Crystals of two elements, Fermi velocity, transverse speed of sound, density of states near the Fermi level and elastic constant C12

Below are 13 crystals of two elements with their Fermi velocity, transverse speed of sound, density of states near the Fermi level and elastic constant C12. All values were calculated in SIESTA at the vdW-DF-cx level.

| crystal | structure | mean Fermi velocity (×10⁵ m/s) | transverse speed of sound (km/s) | DOS within 0.2 eV of the Fermi level (states/eV per atom) | C12 (GPa) |
|---|---|---|---|---|---|
| ScAl3 | Cu3Au type | 7.4 | 4.84 | 0.3 | 42.7 |
| YAl3 | Cu3Au type | 7.6 | 4.17 | 0.3 | 38.5 |
| MnCo | CsCl type | 3.1 | 3.61 | 0.9 | 164.1 |
| TaRh3 | Cu3Au type | 5.3 | 3.46 | 0.5 | 214.2 |
| HfN | rock salt | 11.2 | 3.38 | 0.3 | 117.6 |
| TaIr3 | Cu3Au type | 6.2 | 3.27 | 0.4 | 249.9 |
| Rh2P | antifluorite | 8.5 | 3.08 | 0.3 | 116.7 |
| VFe | CsCl type | 2.8 | 2.96 | 1.4 | 217.3 |
| ScGa3 | Cu3Au type | 7.0 | 2.62 | 0.4 | 52.0 |
| YPt3 | Cu3Au type | 4.2 | 2.27 | 0.7 | 158.2 |
| ScIn3 | Cu3Au type | 6.5 | 1.90 | 0.5 | 45.0 |
| LuAu | CsCl type | 7.2 | 1.79 | 0.5 | 100.0 |
| Rh2Bi | antifluorite | 5.9 | 1.57 | 0.5 | 118.1 |

In crystals whose Fermi velocity is higher, the elastic constant C12 is mostly lower. Compare HfN with ScIn3: HfN has the higher Fermi velocity (11.2 ×10⁵ m/s against 6.5 ×10⁵ m/s) but the higher elastic constant C12 (117.6 GPa against 45.0 GPa). TaIr3 and MnCo likewise break the pattern. Although the Fermi velocity of TaIr3 is higher (6.2 ×10⁵ m/s against 3.1 ×10⁵ m/s), its elastic constant C12 is higher (249.9 GPa against 164.1 GPa). Taking only the 3 crystals that contain scandium gives a mean elastic constant C12 of 46.6 GPa. All other entries give 149.5 GPa. Moving one element down its group gives ScAl3 42.7 GPa, ScGa3 52.0 GPa, ScIn3 45.0 GPa, with the elastic constant C12 changing direction along the way.